Table of band gap, minimum optical phonon frequency, volume per atom and maximum zone-centre phonon frequency without LO shift for crystals that contain lutetium

Calculations with PBE in VASP gave the band gap, minimum optical phonon frequency, volume per atom and maximum zone-centre phonon frequency without LO shift shown below for 10 crystals that contain lutetium.

```
crystal                band gap (eV)  min. optical phonon at Γ (cm⁻¹)  volume per atom (Å³)  max. phonon at Γ, no LO shift (cm⁻¹)
LuNiBi (half-Heusler)           0.00                           124.43                  22.0                                169.03
LuAlAu (half-Heusler)           0.00                           124.08                  23.1                                193.52
RbLuS2 (R-3m)                   2.32                            67.10                  26.6                                271.97
KLuS2 (R-3m)                    2.35                            93.87                  25.2                                274.21
NaLuS2 (R-3m)                   2.31                           112.81                  22.0                                278.10
LuTiSi (P4/nmm)                 0.00                            92.14                  19.6                                302.44
LuTaS2 (P-6m2)                  0.00                           -31.14                  21.1                                396.93
RbLuO2 (R-3m)                   3.32                            65.18                  16.8                                470.05
LuYO3 (R32)                     4.29                           125.13                  14.4                                576.79
Lu3GaO6 (Cm)                    2.98                            55.77                  13.8                                665.79
```

Of all entries, Lu3GaO6 has the highest maximum zone-centre phonon frequency without LO shift (665.79 cm⁻¹). The lowest belongs to LuNiBi (169.03 cm⁻¹). Crystals with a higher maximum zone-centre phonon frequency without LO shift mostly have a smaller volume per atom.

KLuS2 departs from the tendency relative to LuNiBi: a higher maximum zone-centre phonon frequency without LO shift (274.21 cm⁻¹ against 169.03 cm⁻¹) with a larger volume per atom (25.2 Å³ against 22.0 Å³). The maximum zone-centre phonon frequency without LO shift decreases steadily down the group in the series NaLuS2 278.10 cm⁻¹, KLuS2 274.21 cm⁻¹, RbLuS2 271.97 cm⁻¹. As a rule, PBE band gaps fall short of measured band gaps. PBE usually gives volumes slightly larger than measured, and so densities slightly too low. The table reports imaginary phonon frequencies as negative values. Any negative value therefore marks the structure as unstable in the form considered.